For 8 crystals of space group I-4m2, the mean nearest-neighbour distance and density given here were obtained from PET-OMAD-S calculations carried out with UPET 0.3.1. The mean atomic mass needs no calculation of the crystal and is obtained from the formula alone.

| crystal | mean atomic mass (u) | mean nearest-neighbour distance (Å) | density (g/cm³) |
|---|---|---|---|
| Zn3SeS2 | 57 | 2.3453 | 4.64 |
| Zn5Se3S2 | 63 | 2.3747 | 4.95 |
| AlIn6P7 | 67 | 2.5094 | 4.49 |
| GeBiSbS4 | 76 | 2.6963 | 5.48 |
| MgCd4Se5 | 87 | 2.6153 | 5.20 |
| InCuAg2 | 99 | 2.8443 | 9.98 |
| Cd5TeSe4 | 101 | 2.6569 | 5.70 |
| Hg5Se2S3 | 126 | 2.5788 | 7.82 |

There is a general tendency for the mean nearest-neighbour distance to be larger in crystals whose density is higher. Hg5Se2S3 and GeBiSbS4 go against this: Hg5Se2S3 has the higher density of the two (7.82 g/cm³ against 5.48 g/cm³), yet its mean nearest-neighbour distance is smaller (2.5788 Å against 2.6963 Å). The mean nearest-neighbour distance ranges from 2.3453 Å for Zn3SeS2 up to 2.8443 Å for InCuAg2.